Results for crystals of space group R3: minimum direct gap and lattice parameter a

Below are 6 crystals of space group R3 with their minimum direct gap and lattice parameter a. The values come from calculations with r2SCAN+D3(BJ), run in GPAW 26.7.0. The mean atomic mass comes from the chemical formula, not from the calculations.

| crystal | minimum direct gap (eV) | mean atomic mass (u) | a (Å) |
|---|---|---|---|
| InBN2 | 0.4 | 38.41 | 5.10 |
| SnPbI6 | 1.0 | 135.91 | 7.63 |
| Hf3Se5S | 1.6 | 106.93 | 6.45 |
| Hf3SeS5 | 1.8 | 86.08 | 6.32 |
| CdGeBr6 | 1.8 | 83.06 | 6.66 |
| ScAlCl6 | 4.3 | 35.58 | 6.14 |

In general, the larger the lattice parameter a, the higher the mean atomic mass. Not every pair fits. For CdGeBr6 the lattice parameter a is 6.66 Å, for Hf3Se5S it is 6.45 Å, so CdGeBr6 has the larger lattice parameter a. Its mean atomic mass, 83.06 u, is still lower than that of Hf3Se5S, 106.93 u.